Computed values of density of states near the Fermi level and work function for films that contain hafnium

Calculated values of density of states near the Fermi level and work function are given below for 10 films that contain hafnium. All were obtained with PBEsol using GPAW.

```
crystal	crystal structure	film	DOS within 0.2 eV of the Fermi level (states/eV per atom)	work function (eV)
HfTiV2S4(010)	–	12 Å, Hf at the surface	0.7	3.61
Hf2TaSi3(001)	–	8 Å, Ta at the surface	0.7	4.42
HfSi2(001)	–	9 Å, Hf at the surface	0.3	4.39
Hf3Ti2Nb4(100)	–	7 Å, Nb at the surface	1.5	4.62
Hf3TaPd3Si2(001)	–	11 Å, Ta at the surface	0.9	3.88
HfNb2MoC4(010)	C2/m	7.9 Å	0.5	3.85
Hf2Al3(100)	Fdd2	9.5 Å	0.7	4.00
Zr3Hf2B10(11-20)	–	8 Å, Hf at the surface	0.4	4.33
HfTaSi(010)	Pnma	7.2 Å	0.8	3.87
HfH2(100)	I4/mmm	3.5 Å	0.5	3.15
```

Among the crystals listed, Hf3Ti2Nb4(100) has the largest work function, at 4.62 eV, and HfH2(100) the smallest, at 3.15 eV. Within this set of crystals, the density of states near the Fermi level shows no evident dependence on the work function.